### Calculated substitution energy, change in volume per atom and distance to the site's neighbours for point defects in crystals that contain gold

Let us work through a set of 15 point defects in crystals that contain gold. Their substitution energy, change in volume per atom and distance to the site's neighbours were calculated with UPET 0.3.1 at the PET-OMat-S level and are listed below.

```
crystal   crystal structure                                                               defect  substitution energy (eV)  change in volume (%)  mean distance to neighbours (Å)
NbAu3Te4              P-43m                                           Cd-doped, cell of 32 atoms                    -0.018                  1.14                           2.8279
Au5Sn                   R32                                           In-doped, cell of 24 atoms                    -0.229                 -0.45                           2.9758
YAuGe                P6_3mc                                           Hf-doped, cell of 24 atoms                     1.682                 -1.47                           3.1905
ThAu                   Cmcm                                           Hf-doped, cell of 24 atoms                     0.712                 -2.03                           2.9949
TiAu4                  I4/m                                           Mn-doped, cell of 30 atoms                     0.980                  0.02                           2.8954
Cu3Au            Cu3Au type                                           In-doped, cell of 32 atoms                     0.388                  0.79                           2.6944
AuBr                   Fddd    Te-doped, +2% biaxial strain in the (110) plane, cell of 32 atoms                     0.992                  0.18                           2.5304
ScAuSn         half-Heusler                                           As-doped, cell of 24 atoms                     0.474                 -0.77                           2.8353
LuAl7Au3               R-3c                                           Li-doped, cell of 44 atoms                     1.856                 -0.18                           2.5807
Zr3Au                 Pm-3n                                           Ni-doped, cell of 32 atoms                     1.174                 -0.81                           3.0473
Cu3AuSn4               C2/m                                           Li-doped, cell of 32 atoms                     0.269                 -1.04                           2.7687
SrAuAs                 Cmcm  Sn-doped, +3% biaxial strain in the (10-10) plane, cell of 24 atoms                     0.749                  0.81                           2.7006
Au                      fcc                                           As-doped, cell of 27 atoms                     0.639                  0.43                           2.9505
InAu2Bi               P-6m2                                           Al-doped, cell of 32 atoms                     0.098                 -0.99                           2.7669
MnAlFeAu              F-43m                                           Co-doped, cell of 32 atoms                    -0.395                 -2.43                           2.4752
```

If we sort by change in volume per atom, Cd-doped NbAu3Te4 comes out on top with 1.14 % and Co-doped MnAlFeAu ends up last with -2.43 %. There is no obvious tendency linking distance to the site's neighbours and change in volume per atom among these crystals. Cd-doped NbAu3Te4 and As-doped ScAuSn have almost equal distance to the site's neighbours, 2.8279 Å and 2.8353 Å. Their change in volume per atom, however, is quite different, 1.14 % for Cd-doped NbAu3Te4 and -0.77 % for As-doped ScAuSn. We treat the defects as neutral and take the energies for atoms exchanged with the pure elements.